The following table gathers 10 elemental crystals. For each of them, the elastic constant C44, volume per atom, Poisson's ratio and elastic constant C12 were obtained by calculation with PBEsol in VASP.

| crystal | C44 (GPa) | volume per atom (Å³) | Poisson's ratio | C12 (GPa) |
|---|---|---|---|---|
| C (R-3) | 478.89 | 5.55 | 0.049 | 34.07 |
| C (I4/mmm) | 452.47 | 5.94 | 0.122 | 186.05 |
| B (R-3m) | 205.75 | 7.16 | 0.144 | 113.24 |
| P (R-3m) | 101.01 | 15.10 | 0.128 | 54.42 |
| Cu (P6_3/mmc) | 46.07 | 11.36 | 0.346 | 148.48 |
| Gd (fcc) | 27.34 | 30.43 | 0.262 | 26.60 |
| Mg (fcc) | 25.24 | 22.64 | 0.313 | 32.04 |
| Au (P6_3/mmc) | 19.71 | 17.00 | 0.427 | 167.34 |
| Bi (Pm-3m) | 4.62 | 33.43 | 0.351 | 11.59 |
| K (bcc) | 2.88 | 70.91 | 0.344 | 3.52 |

The highest Poisson's ratio in the table belongs to Au (0.427), the lowest to C (R-3) (0.049). Crystals with a higher elastic constant C44 tend to have a lower Poisson's ratio, though the rule is not without exceptions. One departure from the rule is found in Cu, whose elastic constant C44 of 46.07 GPa is higher than the 25.24 GPa of Mg, while its Poisson's ratio of 0.346 is higher than the 0.313 of Mg. The same kind of exception appears when Au is set beside K. Here Au has the higher elastic constant C44 (19.71 GPa, compared with 2.88 GPa), and yet its Poisson's ratio is higher (0.427, compared with 0.344).